Calculated values of c-axis lattice thermal conductivity at 300 K, maximum zone-centre phonon frequency without LO shift, Debye temperature and minimum optical phonon frequency are given below for 16 crystals that contain phosphorus. All calculations used PET-OMAD-S and were run in UPET.

```
crystal            c-axis lattice thermal conductivity at 300 K (W/(m K))  max. phonon at Γ, no LO shift (cm⁻¹)  elastic Debye temperature (K)  min. optical phonon at Γ (cm⁻¹)
BPO4 (I-4)                                                           40.1                                  1090                          690.6                              223
LiBeP (P4/nmm)                                                        5.7                                   615                          665.3                              203
Al4SbAsP2 (I-42m)                                                    25.2                                   395                          386.2                               98
InPO4 (I4_1/amd)                                                      8.6                                  1029                          515.6                               95
CaZn2P2 (P-3m1)                                                       4.5                                   291                          407.2                               90
AlGa2AsP2 (I-4m2)                                                    18.9                                   427                          390.2                               80
Al2InAsP2 (I-4m2)                                                    16.2                                   413                          356.8                               73
BPSe4 (I-4)                                                           5.2                                   604                          230.5                               69
Ga2InP3 (I-4m2)                                                      31.4                                   348                          342.1                               66
AlGa2InP4 (P-4m2)                                                    20.8                                   433                          372.6                               62
In2BP3 (I-4m2)                                                        9.5                                   597                          348.7                               54
AlTlAsP (R3m)                                                        12.3                                   403                          259.2                               46
Al6Sb2AsP3 (P3m1)                                                    10.6                                   433                          359.5                               37
Ga3In2As2P3 (R3m)                                                     9.8                                   354                          305.4                               36
In6Sb2AsP3 (P3m1)                                                     4.5                                   311                          224.6                               24
InP (P4_2/mnm)                                                       25.4                                   338                          240.8                               22
```

For this set of crystals, knowing the Debye temperature gives little guide to the c-axis lattice thermal conductivity at 300 K. The Debye temperature hardly differs between Ga2InP3 and In2BP3 (342.1 K, 348.7 K), whereas the c-axis lattice thermal conductivity at 300 K does (31.4 W/(m K), 9.5 W/(m K)). The calculations do not indicate which of these crystals can be made. Some have so far been described only on paper.